This table gives calculated values of formation energy, density and volume per atom for 6 crystals of space group P2_1/c. The calculations were done with MACE-MPA-0+D3(BJ) in MACE 0.3.16.

```
crystal   formation energy (eV/atom)  density (g/cm³)  volume per atom (Å³)
PtI2                           −0.43             8.06                 30.84
Y2ZrHgO6                       −2.96             6.39                 14.70
Y2ZrCdO6                       −3.12             5.77                 13.74
Y2ZrZnO6                       −3.25             5.71                 12.52
SiP2O7                         −2.47             3.50                  9.57
NaHSO4                         −1.76             2.39                 11.91
```

The density and the volume per atom tend to rise together in this table, although not without exception. Compared with NaHSO4, SiP2O7 has the higher density (3.50 g/cm³ against 2.39 g/cm³), yet its volume per atom of 9.57 Å³ is smaller than the 11.91 Å³ of NaHSO4. The density of a crystal is its mean atomic mass divided by its volume per atom. With the mass in u and the volume in Å³, multiplying by 1.6605 gives the density in g/cm³. Of the crystals in the table, PtI2 has the largest volume per atom, at 30.84 Å³, and SiP2O7 has the smallest, at 9.57 Å³. Bear in mind that these calculations cannot show whether every one of these crystals can be made. Some of them exist only on paper.